**Table of band gap and mean nearest-neighbour distance for crystals that contain oxygen**

Listed here are 11 crystals that contain oxygen together with their band gap and mean nearest-neighbour distance, each obtained from a PBE calculation in CP2K.

```
crystal                    band gap (eV)  mean nearest-neighbour distance (Å)
Sr4TeO3 (Pm-3m)                     2.17                                2.899
Ba2ZrNbO6 (P4/mmm)                  0.00                                2.251
BaTaO3 (cubic perovskite)           0.00                                2.228
Ba2HfVO6 (P4/mmm)                   0.00                                2.185
Zr3WO8 (P-4m2)                      0.00                                2.091
Zn3GaInO6 (R3m)                     0.91                                2.006
CaTi2PbO6 (Amm2)                    2.19                                1.975
SiGe3O8 (C2/m)                      1.55                                1.847
TiGeO4 (P6_3)                       4.01                                1.770
GeO2 (Pccn)                         2.91                                1.750
ZrSiO4 (I4_1/a)                     4.14                                1.749
```

- Although their band gaps are close (2.17 eV for Sr4TeO3, 2.19 eV for CaTi2PbO6), the mean nearest-neighbour distances of Sr4TeO3 and CaTi2PbO6 differ clearly: 2.899 Å against 1.975 Å.
- Crystals with a larger band gap mostly have a smaller mean nearest-neighbour distance.
- Sr4TeO3 goes against this trend. Its band gap is larger than that of Zr3WO8, 2.17 eV against 0.00 eV. Yet its mean nearest-neighbour distance is larger, 2.899 Å against 2.091 Å.
- The 3 crystals that contain barium have a mean band gap of 0.00 eV, and the others one of 2.23 eV.